This table collects HSE06 results for the minimum direct gaps of 9 crystals of three elements. I performed the calculations with VASP. All structures were relaxed with rev-vdW-DF2 prior to the calculations reported here. Unlike the other columns, the mean atomic mass requires no calculation and is derived from the formula alone.

| crystal | structure | minimum direct gap (eV) | mean atomic mass (u) |
|---|---|---|---|
| Ba2Bi2Se5 | P-3m1 | 1.0 | 120.8 |
| Sr2Bi2Se5 | P-3m1 | 1.2 | 109.8 |
| ZnHgSe2 | P-3m1 | 1.2 | 106.0 |
| ZrSeS | P3m1 | 2.0 | 67.4 |
| CdSnO2 | P4mm | 1.6 | 65.8 |
| CdSnCl4 | C2/m | 4.2 | 62.2 |
| CdZnS2 | P-3m1 | 2.5 | 60.5 |
| B2SbN3 | P6_3/mcm | 1.4 | 30.9 |
| AlBN2 | P3m1 | 4.0 | 16.5 |

In general, the mean atomic mass is lower where the minimum direct gap is larger, although the trend is not strict. An exception: ZrSeS has a larger minimum direct gap than B2SbN3 (2.0 eV against 1.4 eV), yet its mean atomic mass of 67.4 u is higher than the 30.9 u of B2SbN3. Among the crystals, 4 contain selenium. Their mean minimum direct gap is 1.4 eV, compared with 2.7 eV for the others. I find the largest minimum direct gap for CdSnCl4 and the smallest for Ba2Bi2Se5, at 4.2 eV and 1.0 eV respectively.